**The elastic constant C12 and elastic constant C13 of crystals of space group P-3m1 that contain carbon**

Below, 14 crystals of space group P-3m1 that contain carbon are compared by their elastic constant C12 and elastic constant C13, each calculated with PET-OMat-S as implemented in UPET 0.3.1. Not all of these crystals need be possible to make, and calculations of this kind cannot settle the question. Some exist only on paper.

| crystal | C12 (GPa) | C13 (GPa) |
|---|---|---|
| HfTa5C6 | 165.90 | 198.26 |
| Hf3CN2 | 133.53 | 151.84 |
| HfTaAlC | 79.46 | 96.66 |
| Hf2Ti4CN | 113.00 | 65.80 |
| ZrTa5C6 | 162.17 | 190.97 |
| Zr3Al2W3C4 | 102.04 | 126.75 |
| Rb4PdPtC4 | 17.40 | 6.43 |
| Hf3Fe6Sn2C | 20.25 | 92.59 |
| Ta2VC3 | 174.84 | 186.94 |
| LiInB2C2 | 141.97 | 17.14 |
| Na4PdPtC4 | 20.42 | 14.15 |
| Hf2TaC3 | 126.19 | 145.36 |
| Nb4V2C3 | 126.54 | 122.30 |
| Zr5VC4 | 77.99 | 46.30 |

Among these crystals, HfTa5C6 has the highest elastic constant C13 at 198.26 GPa, while Rb4PdPtC4 has the lowest at 6.43 GPa. Broadly, crystals with a higher elastic constant C13 also tend to have a higher elastic constant C12. Zr3Al2W3C4 does not fit this tendency: its elastic constant C13 is higher than that of LiInB2C2 (126.75 GPa against 17.14 GPa), yet its elastic constant C12 is lower (102.04 GPa against 141.97 GPa).